Calculated maximum atomic spin moment and density of states near the Fermi level for point defects in crystals that contain nickel

We calculated the maximum atomic spin moment and density of states near the Fermi level of 12 point defects in crystals that contain nickel with PBEsol, using VASP 6.6.1, and collect the values below.

```
crystal     crystal structure                                             defect  max. spin moment of an atom (μB)  DOS within 0.4 eV of the Fermi level (states/eV per atom)
Al4CoNiPt2               Amm2    25% Cu, +1.5% biaxial strain in the (001) plane                               0.3                                                      0.454
VCo4Ni3Si4                 Pm                                             25% Cu                               0.4                                                      0.747
ZnNi2O4                I4_1/a                         Ga-doped, cell of 28 atoms                               0.9                                                      0.509
Co3NiB2                  Cmmm  Ni-on-Co antisite (site 3 of 3), cell of 36 atoms                               1.0                                                      0.986
CoNiCu4                  R-3m                Ni-on-Co antisite, cell of 24 atoms                               1.4                                                      0.957
FeCo2NiB2                  Cm                         Al-doped, cell of 36 atoms                               2.0                                                      0.979
FeCoNiPt                 Pmmm                                             25% Al                               2.8                                                      0.865
FeNi2Pt                  Cmmm                       Fe vacancy, cell of 31 atoms                               3.0                                                      1.030
MnNi3              Cu3Au type                         Cu-doped, cell of 32 atoms                               3.0                                                      1.122
Mn2Ni5Pt               P4/mmm                                             10% Cu                               3.2                                                      1.010
Mn2CoNi9               P4/mmm                         Fe-doped, cell of 48 atoms                               3.3                                                      1.131
NiCu3Pt                   R3m                                           4.76% Mn                               3.6                                                      0.792
```

The maximum atomic spin moment and the density of states near the Fermi level tend to move together. Where the maximum atomic spin moment is larger, the density of states near the Fermi level is mostly higher too. NiCu3Pt with 4.76% Mn and the Ni-on-Co antisite in Co3NiB2 go against this tendency. NiCu3Pt with 4.76% Mn has the larger maximum atomic spin moment (3.6 μB against 1.0 μB), yet its density of states near the Fermi level, 0.792 states/eV per atom, is lower than that of the Ni-on-Co antisite in Co3NiB2, 0.986 states/eV per atom. Among the 3 crystals that contain manganese, the maximum atomic spin moment averages 3.2 μB. Outside this group the average is 1.7 μB. At the top of the maximum atomic spin moment range stands NiCu3Pt with 4.76% Mn with 3.6 μB. At the bottom stands Al4CoNiPt2 with 25% Cu with 0.3 μB.